# Calculated shear modulus, bulk modulus and formation energy for crystals of 5 elements

This table holds shear modulus, bulk modulus and formation energy for 15 crystals of 5 elements, each obtained from MACE-MPA-0+D3(BJ) calculations run in MACE.

<table>
<tr><th>crystal</th><th>shear modulus (GPa)</th><th>bulk modulus (GPa)</th><th>formation energy (eV/atom)</th></tr>
<tr><td>MgZn2GaInO6 (Pm)</td><td>43</td><td>139.1</td><td>−1.927</td></tr>
<tr><td>YAl2Ga4InN8 (Cm)</td><td>71</td><td>160.0</td><td>−0.824</td></tr>
<tr><td>Zn2AlGaIn2O8 (R3m)</td><td>57</td><td>162.5</td><td>−2.043</td></tr>
<tr><td>Al3In3Sb2As2P2 (Cm)</td><td>26</td><td>66.8</td><td>−0.227</td></tr>
<tr><td>LiInBi4Sb4Te14 (P2/m)</td><td>18</td><td>38.8</td><td>−0.252</td></tr>
<tr><td>BaSr2Ti4PbO12 (P4/mmm)</td><td>105</td><td>180.0</td><td>−3.154</td></tr>
<tr><td>Y2AlGaIn2N6 (Pm)</td><td>74</td><td>168.9</td><td>−0.730</td></tr>
<tr><td>Zn2Cd2TeSe2S (P3m1)</td><td>17</td><td>51.2</td><td>−0.554</td></tr>
<tr><td>In3TlCdAs4Se (R3m)</td><td>16</td><td>54.4</td><td>−0.186</td></tr>
<tr><td>KLaHfSnO6 (P4mm)</td><td>90</td><td>166.5</td><td>−2.970</td></tr>
<tr><td>ZrHf2TiBr4N4 (Fmm2)</td><td>30</td><td>44.1</td><td>−1.781</td></tr>
<tr><td>Al2GaInCu4O8 (P2/m)</td><td>56</td><td>152.9</td><td>−1.752</td></tr>
<tr><td>ScNbSiGeO8 (I-4m2)</td><td>78</td><td>206.0</td><td>−2.746</td></tr>
<tr><td>Cs2Ag2SiGeO6 (C2)</td><td>20</td><td>40.9</td><td>−1.688</td></tr>
<tr><td>KNaNbBiO6 (F-43m)</td><td>77</td><td>138.0</td><td>−1.949</td></tr>
</table>

Crystals with a higher formation energy mostly have a lower shear modulus. Y2AlGaIn2N6 and MgZn2GaInO6 go against this: Y2AlGaIn2N6 has the higher formation energy (−0.730 eV/atom against −1.927 eV/atom), yet its shear modulus is higher, 74 GPa against 43 GPa. The same holds for YAl2Ga4InN8 and ZrHf2TiBr4N4. With −0.824 eV/atom, YAl2Ga4InN8 has a higher formation energy than ZrHf2TiBr4N4 at −1.781 eV/atom, but its shear modulus of 71 GPa is higher than the value of 30 GPa found for ZrHf2TiBr4N4. Some of these crystals exist only on paper, and calculations of this kind do not show which of them can be made.